**Computed surface energy and maximum atomic spin moment in films that contain titanium**

Shown below are 8 films that contain titanium with their surface energy and maximum atomic spin moment. All values were calculated with PBE using SIESTA.

| crystal | crystal structure | film | surface energy (J/m²) | max. spin moment of an atom (μB) |
|---|---|---|---|---|
| TiFe2O5(001) | Cmcm | 10.1 Å | 0.8 | 4.0 |
| TiTaCoRu(110) | P4mm | 6.5 Å | 2.3 | 1.1 |
| TiTaO4(010) | Cmmm | 13.6 Å | 0.5 | 0.6 |
| TiCoCu2(110) | Pmmm | 6.5 Å | 1.9 | 1.0 |
| TiVO4(100) | Cmmm | 6.5 Å | 0.3 | 1.0 |
| TiIn(11-20) | WC type | 4.6 Å | 1.0 | 0.9 |
| TiAl2CoPt2(010) | Amm2 | 3.9 Å | 1.9 | 0.0 |
| ZrTi3VN5(110) | I4mm | 6.5 Å | 1.2 | 1.1 |

No consistent pattern links the surface energy to the maximum atomic spin moment in these data.